For 13 crystals that contain sulfur, the minimum optical phonon frequency, density and band gap were calculated with PBE in the unnamed code and are given in the table. The mean atomic mass is not a calculated result but follows from the formula.

```
crystal            min. optical phonon at Γ (cm⁻¹)  density (g/cm³)  mean atomic mass (u)  band gap (eV)
Pb7SeS6 (C2/m)                               29.88            7.419                   123           0.48
CdPbTeS (R3m)                                46.41            7.191                   120           0.33
TaInS2 (P6_3/mmc)                            13.57            6.922                    90           0.00
Ni3Se2S (Cmcm)                              -93.19            5.807                    61           0.00
Zn3Cd3Se5S (P3m1)                            24.06            5.116                    80           0.65
MgHgS2 (P-4m2)                               53.89            4.825                    72           1.08
MgZnCd2S4 (Pmmm)                            -88.86            4.788                    55           0.26
CsS2O6 (R-3m)                              -487.54            4.689                    33           0.78
MgCd2Se2S (I-4m2)                            49.43            4.418                    73           1.27
VSnS4 (Imma)                               -139.01            3.738                    50           0.00
HgSO4 (F-43m)                              -148.89            3.200                    49           1.51
Mg3TeS2 (P3m1)                               46.99            2.762                    44           1.31
CaSO4 (F-43m)                               -29.94            1.456                    23           4.97
```

The mean atomic mass mostly increases along with the density. An exception is Ni3Se2S: its density is higher than that of MgCd2Se2S (5.807 g/cm³ against 4.418 g/cm³), yet its mean atomic mass is lower (61 u against 73 u). The lower density of MgCd2Se2S despite its heavier atoms follows from the volume per atom, which is 27.51 Å³ for MgCd2Se2S compared with 17.45 Å³ for Ni3Se2S. The extra volume more than offsets the extra mass. Pb7SeS6 has the highest density of the table, 7.419 g/cm³, and CaSO4 the lowest, 1.456 g/cm³. Averaged over the 3 crystals that contain oxygen, the density is 3.115 g/cm³. Over the other crystals it is 5.299 g/cm³. It should be kept in mind that volumes calculated with PBE are usually slightly above measured values. The densities are therefore slightly too low. The phonon frequencies are tabulated with imaginary values written as negative numbers. If such a value appears, the structure cannot be regarded as stable in this form.